### Point defects in crystals that contain arsenic, with calculated maximum gap near the Fermi level and defect formation energy

Below are 12 point defects in crystals that contain arsenic. For each, the table gives maximum gap near the Fermi level and defect formation energy as calculated with PBEsol in VASP.

```
crystal,crystal structure,defect,max. gap near the Fermi level (eV),defect formation energy (eV)
B3SbAs2,P3m1,"As vacancy (site 1 of 2), cell of 23 atoms",0.585,4.3
Al5SbAs4,I-4m2,"Al vacancy (site 2 of 3), cell of 29 atoms",0.900,3.9
Al2In3As2P3,Cm,"In vacancy (site 1 of 3), cell of 29 atoms",0.790,3.7
Al2In2AsP3,Cm,"P-on-Al antisite (next to 2 As and 2 P), +0.5% biaxial strain in the (001) plane, cell of 32 atoms",0.715,2.8
Al2SbAs,P-4m2,"Sb vacancy, cell of 31 atoms",0.354,2.7
AlGa2As3,Imm2,"As-on-Ga antisite, cell of 30 atoms",0.428,2.0
Ga5AsP4,Cm,"As-on-P antisite (site 3 of 4), cell of 30 atoms",1.381,0.2
Al2AsP,R3m,"As-on-P antisite, +1.2% biaxial strain in the (0001) plane, cell of 52 atoms",1.308,0.2
Ga8SbAs6P,Pmm2,"P-on-As antisite (site 3 of 3), cell of 32 atoms",0.353,-0.1
Al2Ga4As3P3,P3m1,"P-on-As antisite (site 3 of 3), cell of 36 atoms",0.839,-0.2
AlIn4As4P,Cm,"Al-on-In antisite (site 2 of 4), cell of 30 atoms",0.211,-0.5
Al4AsP3,I-42m,"O interstitial, −0.5% biaxial strain in the (001) plane, cell of 41 atoms",1.446,-2.0
```

For defect formation energy, the top value is 4.3 eV, for the As vacancy in B3SbAs2. The bottom value is -2.0 eV, for the O interstitial in Al4AsP3. In this table, maximum gap near the Fermi level and defect formation energy show no clear relation. Compare the Sb vacancy in Al2SbAs with the P-on-As antisite in Ga8SbAs6P. Maximum gap near the Fermi level: 0.354 eV and 0.353 eV, nearly the same. Defect formation energy: 2.7 eV and -0.1 eV, clearly different.

All defects are neutral. Energies refer to exchange of atoms with the pure elements.